**Calculated mean nearest-neighbour distance, degree of spin polarisation near the Fermi level, density and net spin moment per atom for crystals that contain copper**

Below are mean nearest-neighbour distance, degree of spin polarisation near the Fermi level, density and net spin moment per atom for 8 crystals that contain copper. Every value comes from LDA calculations done in VASP.

```
crystal   structure  mean nearest-neighbour distance (Å)  degree of spin polarisation (%)  density (g/cm³)  net moment per atom (μB)
ZnCuF4         Cmmm                                 1.96                             99.9             5.22                     0.167
Sr2CuWO6      Fm-3m                                 2.09                             57.5             7.22                     0.099
CoCu3        P4/mmm                                 2.44                             56.1             9.66                     0.382
CoNiCu2        P4mm                                 2.41                             46.8             9.70                     0.457
CoNiCuIr       P3m1                                 2.44                             27.4            13.32                     0.613
Sr2CuWO6       I4/m                                 2.05                             19.7             7.22                     0.072
Fe2NiCu          Cm                                 2.42                             14.3             9.22                     1.248
VCu2BrN2      P-6m2                                 2.07                              1.1             6.91                     0.021
```

As a rule, though with exceptions, the density is higher in crystals whose mean nearest-neighbour distance is larger. Compared with CoNiCu2, CoCu3 has a larger mean nearest-neighbour distance, 2.44 Å against 2.41 Å, and nevertheless a lower density, 9.66 g/cm³ against 9.70 g/cm³.

Usually LDA slightly underestimates volumes compared with measurement, so the densities come out slightly high.